Table of change in volume per atom and distance to the site's neighbours, gallium-doped crystals

Calculation setup: PET-OMat-S, code UPET. The table gives change in volume per atom and distance to the site's neighbours for 10 gallium-doped crystals.

| crystal | crystal structure | defect | change in volume (%) | mean distance to neighbours (Å) |
|---|---|---|---|---|
| AuPd | R-3m | Ga-doped, cell of 32 atoms | -0.569 | 2.82 |
| Mg2ZnCd3Te6 | C222 | Ga-doped, cell of 24 atoms | -0.482 | 2.77 |
| ThLaPt4Si4 | Cmmm | Ga-doped, cell of 30 atoms | 0.805 | 2.59 |
| TiAlCo2 | Heusler | Ga-doped, cell of 32 atoms | 0.039 | 2.53 |
| ZnCu2SiS4 | Pmn2_1 | Ga-doped, cell of 32 atoms | 0.222 | 2.37 |
| YScIn2N4 | R-3m | Ga-doped, cell of 32 atoms | -0.508 | 2.27 |
| LiTaO3 | R3c | Ga-doped, cell of 40 atoms | 0.533 | 2.06 |
| Sr2MnO4 | I4/mmm | Ga-doped, cell of 28 atoms | 1.022 | 2.00 |
| MgSiN2 | Pna2_1 | Ga-doped, cell of 32 atoms | 2.315 | 1.93 |
| MgZn3O4 | P3m1 | Ga-doped, cell of 32 atoms | 0.819 | 1.92 |

Sorting by change in volume per atom roughly reverses the order by distance to the site's neighbours, with a larger change in volume per atom usually meaning a smaller distance to the site's neighbours. Compare Ga-doped ThLaPt4Si4 with Ga-doped YScIn2N4: change in volume per atom 0.805 % against -0.508 %, so Ga-doped ThLaPt4Si4 has the larger change in volume per atom. Its distance to the site's neighbours, 2.59 Å, is still larger than the 2.27 Å of Ga-doped YScIn2N4. Ga-doped ThLaPt4Si4 and Ga-doped MgZn3O4 have nearly the same change in volume per atom (0.805 % and 0.819 %) but clearly different distance to the site's neighbours (2.59 Å and 1.92 Å).